# Crystals of four elements: calculated volume per atom and density

Here we give the volume per atom and density for 9 crystals of four elements. These are calculated values, obtained with PET-MAD-S 1.6+D3(BJ) in UPET. Mean atomic masses were not computed in this study but derived from the formulas.

```
crystal       structure  volume per atom (Å³)  density (g/cm³)  mean atomic mass (u)
WMoSeS3              Pm                18.485              6.8                  75.8
CdHgTeS             R3m                29.783              6.6                 118.2
BiAs3Te5Se           Cm                29.475              6.5                 115.1
In2Sb2Te3Se3         Cm                28.776              6.3                 109.3
AlGa3Sb3As          R3m                26.900              5.2                  84.5
GaIn2AsP2          Imm2                24.346              5.0                  72.7
Al2Ga2As3N         Amm2                19.143              4.7                  54.0
K2InAgCl6         Fm-3m                27.315              3.1                  51.4
Al7InAs2P6           C2                21.376              3.1                  40.0
```

On the whole, the higher the density, the higher the mean atomic mass. The rule does not hold for every pair. Although WMoSeS3 has the higher density (6.8 g/cm³, compared with 6.5 g/cm³ for BiAs3Te5Se), its mean atomic mass of 75.8 u is lower than the 115.1 u of BiAs3Te5Se. Although its atoms are heavier, BiAs3Te5Se is the less dense of the two because they take up more room, 29.475 Å³ per atom against 18.485 Å³ for WMoSeS3. Some of the crystals considered here exist only on paper, and calculations like these do not show which of them can be made.